For 11 films that contain zirconium, the minimum direct gap, surface energy, ionisation energy and electron affinity were calculated with PBEsol using GPAW. The results are given in the table below.

| crystal | crystal structure | film | minimum direct gap (eV) | surface energy (J/m²) | ionisation energy (eV) | electron affinity (eV) |
|---|---|---|---|---|---|---|
| ZrHfS4(010) | P2_1/c | 12.5 Å | 0.914 | 0.55 | 6.42 | 5.507 |
| ZrSnS4(110) | Imma | 10.3 Å | 1.096 | 0.39 | 6.21 | 5.110 |
| BaZrS3(001) | Pnma | 13.9 Å | 0.943 | 0.60 | 5.75 | 4.807 |
| ZrTiO4(010) | P2_1/m | 7.2 Å | 3.390 | 0.76 | 7.15 | 3.829 |
| ZrSiO4(110) | I4_1/amd | 7.0 Å | 4.285 | 1.27 | 7.80 | 3.626 |
| ZrGeO4(100) | C2/m | 11.2 Å | 3.706 | 0.59 | 6.80 | 3.401 |
| ZrSO(001) | P2_13 | 11.4 Å | 1.951 | 1.53 | 4.76 | 2.852 |
| ZrSiC2(11-20) | P6_3mc | 8.2 Å | 0.965 | 1.24 | 3.71 | 2.817 |
| ZrO2(110) | I4_1/amd | 5.6 Å | 3.924 | 1.45 | 6.70 | 2.774 |
| SrZrO3(100) | Pnma | 8.7 Å | 3.570 | 1.26 | 5.92 | 2.347 |
| ZrNF(110) | half-Heusler | 9.1 Å | 3.034 | 1.08 | 4.90 | 2.033 |

When the crystals were compared pairwise, the one with the higher surface energy usually had the smaller electron affinity. For ZrSO(001) and ZrNF(110), the relation was reversed: ZrSO(001) had the higher surface energy (1.53 J/m², compared with 1.08 J/m²), yet its electron affinity (2.852 eV) was larger than that of ZrNF(110) (2.033 eV). The crystals BaZrS3(001) and ZrGeO4(100) had nearly the same surface energy (0.60 J/m² and 0.59 J/m²) but clearly different values of electron affinity (4.807 eV and 3.401 eV). The mean surface energy was 1.14 J/m² among the 6 crystals that contain oxygen and 0.77 J/m² among those that did not. With 1.53 J/m², ZrSO(001) showed the highest surface energy of all entries. At the other end, the surface energy of ZrSnS4(110) was 0.39 J/m².